## Calculated surface energy and density of states near the Fermi level for films with (11-20) faces that contain carbon

This table gives calculated surface energy and density of states near the Fermi level of 12 films with (11-20) faces that contain carbon. The calculations were done with LDA in VASP.

| crystal | crystal structure | film | surface energy (J/m²) | DOS within 0.2 eV of the Fermi level (states/eV per atom) |
|---|---|---|---|---|
| Si3Ge2C(11-20) | P3m1 | 7.2 Å | 0.83 | 0.22 |
| SiGe2C(11-20) | R3m | 7.1 Å | 1.12 | 0.25 |
| Si3Ge3Sn2C2(11-20) | R3m | 7.4 Å | 0.73 | 0.30 |
| TaNbC2(11-20) | P-6m2 | 9.2 Å | 2.63 | 0.36 |
| TiWC2(11-20) | R-3m | 9.1 Å | 3.51 | 0.38 |
| SiSn2C(11-20) | R3m | 5.8 Å | 0.84 | 0.51 |
| TiVCN(11-20) | R3m | 4.4 Å | 3.46 | 0.51 |
| Ge3C(11-20) | P3m1 | 5.3 Å | 0.80 | 0.57 |
| VBC(11-20) | P-6m2 | 5.5 Å | 2.14 | 0.57 |
| HfMoCN(11-20) | P3m1 | 5.9 Å | 3.10 | 0.58 |
| TiTa3C3(11-20) | R3m | 6.1 Å | 3.89 | 0.67 |
| VTl2CS(11-20) | P-6m2 | 5.1 Å | 0.77 | 0.75 |

VTl2CS(11-20) has the highest density of states near the Fermi level in the table (0.75 states/eV per atom), and Si3Ge2C(11-20) has the lowest density of states near the Fermi level (0.22 states/eV per atom). The table shows no clear relation between density of states near the Fermi level and surface energy. Averaged over the 4 crystals that contain silicon, the density of states near the Fermi level is 0.32 states/eV per atom. For the remaining crystals it is 0.55 states/eV per atom.